### Formation energy, density and mean nearest-neighbour distance of crystals that contain rhodium

We ran PBEsol calculations in Quantum ESPRESSO 7.5 on 9 crystals that contain rhodium, and what you see in the table are the resulting formation energy, density and mean nearest-neighbour distance.

```
crystal         structure  formation energy (eV/atom)  density (g/cm³)  mean nearest-neighbour distance (Å)
Al3NiPtRh            P3m1                     −0.8728            9.211                                 2.53
Al6NiRh2Ru3          Cmmm                     −0.8123            7.790                                 2.55
Rh3Ru          Cu3Au type                      0.0362           12.625                                 2.67
MnFeRh2            P4/mmm                     −0.0570           10.087                                 2.56
RhF3                 R-3c                     −1.5586            5.680                                 1.98
Al3CoRh2            P-3m1                     −0.9007            7.612                                 2.51
Al3Rh                R-3m                     −0.4074            5.062                                 2.60
Rh5Ru                C2/m                      0.0051           12.623                                 2.65
ScRhS        half-Heusler                     −1.0787            5.973                                 2.53
```

The formation energy spans from −1.5586 eV/atom for RhF3 up to 0.0362 eV/atom for Rh3Ru. There's a tendency here. Where the formation energy is higher, the mean nearest-neighbour distance is usually larger as well. Not every crystal fits, though. MnFeRh2 has a formation energy of −0.0570 eV/atom against −0.4074 eV/atom for Al3Rh, but its mean nearest-neighbour distance, at 2.56 Å, is smaller than the 2.60 Å of Al3Rh. For the formation energy, the 3 crystals that contain ruthenium give a mean of −0.2570 eV/atom, and all the others a mean of −0.8125 eV/atom.